### Calculated lattice parameter b, formation energy and mean nearest-neighbour distance for crystals of space group Fmm2 that contain boron

Calculated with LDA in VASP, the lattice parameter b, formation energy and mean nearest-neighbour distance of 6 crystals of space group Fmm2 that contain boron are collected in the table below.

| crystal | b (Å) | formation energy (eV/atom) | mean nearest-neighbour distance (Å) |
|---|---|---|---|
| Fe2CoPtB2 | 7.09 | -0.2271 | 2.1483 |
| Fe3NiB2 | 6.93 | -0.3665 | 2.0880 |
| Fe3CoB2 | 6.93 | -0.4101 | 2.0853 |
| MnFe2CoB2 | 7.02 | -0.4000 | 2.0826 |
| Fe2CoNiB2 | 6.84 | -0.3529 | 2.0820 |
| BN | 6.52 | -1.5377 | 1.4383 |

Lattice parameter b ranges from 6.52 Å for BN to 7.09 Å for Fe2CoPtB2. As a rule, a larger lattice parameter b goes with a larger mean nearest-neighbour distance in this table, though not in every case. Not every pair follows this. For MnFe2CoB2, the lattice parameter b is larger than for Fe3NiB2 (7.02 Å against 6.93 Å), but the mean nearest-neighbour distance is smaller (2.0826 Å against 2.0880 Å).